The table below lists the density, volume per atom and formation energy of 8 crystals that contain zinc, as calculated with PBEsol in VASP. It should be kept in mind that the mean atomic mass follows from the formula alone and is not a computed result.

| crystal | density (g/cm³) | volume per atom (Å³) | mean atomic mass (u) | formation energy (eV/atom) |
|---|---|---|---|---|
| MgZn3W4N8 (C2/m) | 11.367 | 9.8 | 67 | -0.59 |
| Lu2Zn17 (R-3m) | 8.519 | 15.0 | 77 | -0.22 |
| TbZn2Ga (Heusler) | 8.478 | 17.6 | 90 | -0.32 |
| Zn4AlGa7 (Amm2) | 6.069 | 17.7 | 65 | 0.02 |
| ZnCl2 (Pnnm) | 3.717 | 20.3 | 45 | -1.09 |
| SrZn2Ag2 (I4/mmm) | 6.869 | 21.0 | 87 | -0.19 |
| ZnCdTe2 (I4/mcm) | 7.275 | 24.7 | 108 | 0.07 |
| MgZnTeSe (Cc) | 4.514 | 27.2 | 74 | -0.75 |

Of the crystals in the table, MgZnTeSe has the largest volume per atom, at 27.2 Å³, and MgZn3W4N8 the smallest, at 9.8 Å³. On the whole, crystals with a larger volume per atom have a lower density. One exception is ZnCdTe2. Its volume per atom of 24.7 Å³ exceeds the 17.7 Å³ of Zn4AlGa7, while its density, at 7.275 g/cm³, is higher than that of Zn4AlGa7, at 6.069 g/cm³. The atoms of ZnCdTe2 have a mean mass of 108 u, compared with 65 u for those of Zn4AlGa7. This difference in mass is what makes ZnCdTe2 denser than Zn4AlGa7, even though each atom of ZnCdTe2 occupies more volume.